The table lists maximum atomic spin moment, layer spacing, mean nearest-neighbour distance and electron affinity for 12 sheets that contain chlorine, calculated with rev-vdW-DF2 in VASP 6.6.1.

```
crystal        form  max. spin moment of an atom (μB)  layer spacing (Å)  mean nearest-neighbour distance (Å)  electron affinity (eV)
MoCl3      2 layers                             0.796               6.09                                2.402                   5.068
NiCl2      4 layers                             1.423               5.71                                2.384                   5.786
Ni2BrCl3   2 layers                             1.425               5.89                                2.408                   5.705
CoAs2PCl2  2 layers                             1.498               6.64                                2.231                   4.979
CoCl2      3 layers                             2.482               5.76                                2.415                   6.285
CdCoCl4    2 layers                             2.497               5.76                                2.479                   6.271
CrClO      2 layers                             2.832               7.77                                2.091                   5.167
TiCrCl6    2 layers                             2.988               5.81                                2.369                   5.334
FeCl3      2 layers                             3.827               5.80                                2.385                   6.990
ScFeCl6    2 layers                             3.830               5.84                                2.408                   6.896
MnGeCl6    2 layers                             4.372               5.79                                2.353                   5.643
MnNi2Cl6   2 layers                             4.412               5.79                                2.404                   5.802
```

Where the electron affinity is larger, the mean nearest-neighbour distance is mostly larger as well. An exception is FeCl3: its electron affinity is larger than that of Ni2BrCl3 (6.990 eV against 5.705 eV), but its mean nearest-neighbour distance is smaller (2.385 Å against 2.408 Å). Electron affinity: 5.643 eV (MnGeCl6) against 5.068 eV (MoCl3). Mean nearest-neighbour distance: 2.353 Å (MnGeCl6) against 2.402 Å (MoCl3). Here too the electron affinity of MnGeCl6 is larger and its mean nearest-neighbour distance is smaller, contrary to the tendency. CoAs2PCl2 has the smallest electron affinity in the table, at 4.979 eV. The largest electron affinity, 6.990 eV, is found for FeCl3.